## Values of formation energies in a set of crystals that contain phosphorus

The table lists the formation energies of 17 crystals that contain phosphorus, calculated with PBE in GPAW 26.7.0. The mean atomic mass was obtained from the formula of each crystal, not calculated.

| crystal | mean atomic mass (u) | formation energy (eV/atom) |
|---|---|---|
| Fe2AsP (P-6m2) | 54 | -0.2364 |
| CuP2 (P2_1/c) | 42 | -0.1385 |
| Co2PI (P-6m2) | 69 | 0.0585 |
| Li4Ru3MoP4 (Amm2) | 46 | -0.6099 |
| K3Bi2PS6 (P-3m1) | 63 | -0.6348 |
| Zr2NiP (P2_1/m) | 68 | -1.0375 |
| Ba2Pd4SbAsP2 (I4mm) | 96 | -0.7479 |
| In3Sb2P (P3m1) | 103 | -0.1260 |
| In2B2As3P (Fmm2) | 63 | 0.1525 |
| GaInP2 (P3m1) | 62 | -0.2987 |
| AgPN2 (I-42d) | 42 | 0.0367 |
| AlGa3AsP3 (Amm2) | 50 | -0.4435 |
| CoCuP4 (P-1) | 41 | -0.2319 |
| Al2Ni3P (R-3m) | 44 | -0.4931 |
| La2PN (R-3m) | 81 | -1.3236 |
| Rb2Cd8As5P (Pm) | 92 | -0.2429 |
| AlGa2P3 (P3m1) | 43 | -0.4864 |

The values of mean atomic mass scatter without a clear dependence on formation energy. The mean formation energy is -0.0907 eV/atom among the 3 crystals that contain indium and -0.4665 eV/atom among the rest. Values of formation energy range from -1.3236 eV/atom for La2PN to 0.1525 eV/atom for In2B2As3P.